**Computed density and volume per atom across crystals of space group F-43m**

Calculated density and volume per atom for 14 crystals of space group F-43m (PBE, SIESTA). Mean atomic masses were taken from the formulae and are not outputs of the runs.

```
crystal     density (g/cm³)  volume per atom (Å³)  mean atomic mass (u)
SiGeO4                 2.31                  19.7                    27
MgZnO2                 4.07                  12.4                    30
LiMg2Ge                2.76                  19.3                    32
CaNbCrPbO6             6.52                  12.4                    49
BaSrHfTiO6             6.68                  13.6                    55
BaSrZrHfO6             6.66                  14.7                    59
MgCu4Sn                7.42                  14.8                    66
Cu2Se                  6.80                  16.8                    69
NaGaCd2                6.01                  21.9                    79
Mg2GaTl                5.62                  23.8                    81
NiCuAgSn               9.20                  15.7                    87
InCu2Ag                9.10                  16.0                    87
AlCuAgPt              10.79                  15.1                    98
TaTeS                  7.55                  25.0                   114
```

There is a general tendency here for a higher density to go with a higher mean atomic mass. The trend fails for BaSrHfTiO6 and Mg2GaTl. Although the density of BaSrHfTiO6 is higher (6.68 g/cm³, against 5.62 g/cm³), its mean atomic mass is lower, at 55 u against 81 u. Although its atoms are heavier, Mg2GaTl is less dense than BaSrHfTiO6 because its volume per atom is larger, 23.8 Å³ compared with 13.6 Å³. BaSrZrHfO6 and NaGaCd2 likewise break the pattern. Although the density of BaSrZrHfO6 is higher (6.66 g/cm³ against 6.01 g/cm³), its mean atomic mass is lower (59 u against 79 u). Why NaGaCd2 is less dense than BaSrZrHfO6 despite its heavier atoms: each atom takes up more space (21.9 Å³ against 14.7 Å³). Since density is mass over volume per atom, that accounts for it. Similar density, different mean atomic mass: MgCu4Sn has 7.42 g/cm³ and 66 u, TaTeS has 7.55 g/cm³ and 114 u.